Computed minimum direct gap and effective electron mass of selected crystals that contain silicon

This table collects calculated minimum direct gap and effective electron mass for 19 crystals that contain silicon. All values come from GLLB-SC calculations carried out in GPAW. Structural relaxation had been carried out earlier with PBE.

| crystal | structure | minimum direct gap (eV) | electron mass (mₑ) |
|---|---|---|---|
| ZrSi7C8 | P3m1 | 1.481 | 0.468 |
| Si9Pb | I-4 | 1.416 | 0.274 |
| SiO2 | P4_12_12 | 9.755 | 0.585 |
| Si2PbN4 | Cc | 1.924 | 0.257 |
| Sc2Si2O7 | C2/m | 7.992 | 2.153 |
| SnSiO4 | P-42_1m | 3.938 | 0.327 |
| Si2GeC3 | P6_3mc | 4.470 | 0.468 |
| SiGeN2O | P2_1 | 5.880 | 0.437 |
| SiGe3Sn2N8 | Pm | 2.537 | 0.237 |
| Hf3Si3N8 | R-3m | 3.586 | 0.578 |
| Si3GeC2 | C222_1 | 0.884 | 0.257 |
| Si13Ge3 | Cm | 1.295 | 0.277 |
| ZrSiGeO6 | P2 | 8.253 | 0.862 |
| SiGe5N8 | F-43m | 3.620 | 0.416 |
| Si5PbN8 | Pm | 2.962 | 0.583 |
| ScAlSi2O7 | C2 | 8.151 | 0.737 |
| Si5SnC6 | P31m | 4.047 | 0.409 |
| ZnSiN2 | P3m1 | 1.762 | 0.255 |
| SiSn3C4 | P-43m | 2.415 | 0.261 |

At one end of the range stands Sc2Si2O7, with an effective electron mass of 2.153 mₑ. At the other stands SiGe3Sn2N8, with 0.237 mₑ. There is a general tendency for the minimum direct gap to be larger in crystals with a larger effective electron mass. One exception is Si13Ge3: its effective electron mass of 0.277 mₑ is larger than the 0.237 mₑ of SiGe3Sn2N8, but its minimum direct gap, 1.295 eV, is smaller than that of SiGe3Sn2N8, 2.537 eV. A further exception is found in ZrSi7C8 and SnSiO4. Although the effective electron mass of ZrSi7C8 is larger, at 0.468 mₑ compared with 0.327 mₑ, its minimum direct gap (1.481 eV) is smaller than that of SnSiO4 (3.938 eV). Close agreement in effective electron mass between SiO2 and Si5PbN8 (0.585 mₑ against 0.583 mₑ) is not matched in minimum direct gap, where the values are 9.755 eV and 2.962 eV. The 6 crystals that contain oxygen have a mean effective electron mass of 0.850 mₑ, against 0.365 mₑ for the others.